Effective electron mass, shear modulus and volume per atom of crystals of four elements

The table lists effective electron mass, shear modulus and volume per atom for 14 crystals of four elements. All values were calculated with PBE in CP2K.

| crystal | electron mass (mₑ) | shear modulus (GPa) | volume per atom (Å³) |
|---|---|---|---|
| HfZn2GeO6 (R3) | 0.30 | 90 | 10.86 |
| AlBPN (P3m1) | 0.28 | 118 | 11.62 |
| NaLaTi2O6 (P4/mmm) | 0.61 | 96 | 11.93 |
| ScGaCu2O4 (P-3m1) | 0.46 | 50 | 12.34 |
| Ba4TiSn3O12 (Im-3m) | 0.26 | 91 | 14.55 |
| BaSrZr2O6 (I-42m) | 0.67 | 88 | 14.86 |
| PbBiSbO6 (P312) | 0.41 | 36 | 16.34 |
| CaZrSeO2 (P4/mmm) | 0.45 | 57 | 18.88 |
| HfCu2HgS4 (I-42m) | 0.44 | 17 | 21.71 |
| Al3In2SbAs4 (Cm) | 0.04 | 32 | 27.24 |
| Mg4TeSe2S (I-42m) | 0.18 | 16 | 28.19 |
| Li3NbTe3S (R3m) | 1.30 | 6 | 33.87 |
| CsKPdBr4 (Pmmm) | 1.04 | 5 | 40.54 |
| CsPbICl2 (P4/mmm) | 0.19 | 9 | 43.21 |

AlBPN has the highest shear modulus in the table, at 118 GPa. CsKPdBr4 has the lowest, at 5 GPa. Where the shear modulus is higher, the volume per atom is mostly smaller. The tendency does not hold for NaLaTi2O6 and HfZn2GeO6. Here NaLaTi2O6 has the higher shear modulus, 96 GPa against 90 GPa, but a larger volume per atom, 11.93 Å³ against 10.86 Å³. The 3 crystals that contain sulfur have a mean shear modulus of 13 GPa. The others have a mean of 61 GPa.